Calculations with MACE-MPA-0 in MACE have given us the volume per atom, formation energy and density of 10 crystals of space group C2/m that contain oxygen, which are set out in the table below. No calculation stands behind the mean atomic mass, which we obtained from the formula of each crystal.

```
crystal     volume per atom (Å³)  formation energy (eV/atom)  density (g/cm³)  mean atomic mass (u)
Mg2P2O7                     11.0                       -2.71             3.05                  20.2
Zn2P2O7                     11.2                       -2.13             4.10                  27.7
Sc2Ga2SiO8                  11.9                       -2.80             4.15                  29.6
LiNbO3                      12.7                       -2.59             3.88                  29.6
AlIn2Cu3O6                  12.9                       -1.56             5.82                  45.3
ScInCu2O4                   13.8                       -1.87             5.30                  43.9
CaMg2Hg3O6                  15.2                       -1.71             7.18                  65.5
NaTi2BiO6                   15.9                       -2.57             4.41                  42.4
KTi2BiO6                    16.8                       -2.56             4.34                  44.0
Sb4TeSeO4                   18.5                       -0.93             6.79                  75.8
```

There is a general tendency for the mean atomic mass to be higher where the volume per atom is larger, even if not every crystal follows it. This tendency does not hold everywhere. NaTi2BiO6 has a larger volume per atom than AlIn2Cu3O6 (15.9 Å³ against 12.9 Å³), yet its mean atomic mass of 42.4 u is lower than the 45.3 u of AlIn2Cu3O6. The volume per atom ranges from 11.0 Å³ for Mg2P2O7 up to 18.5 Å³ for Sb4TeSeO4.

It should be kept in mind that these calculations say nothing about whether every crystal listed can be synthesised, and some are known only from theory.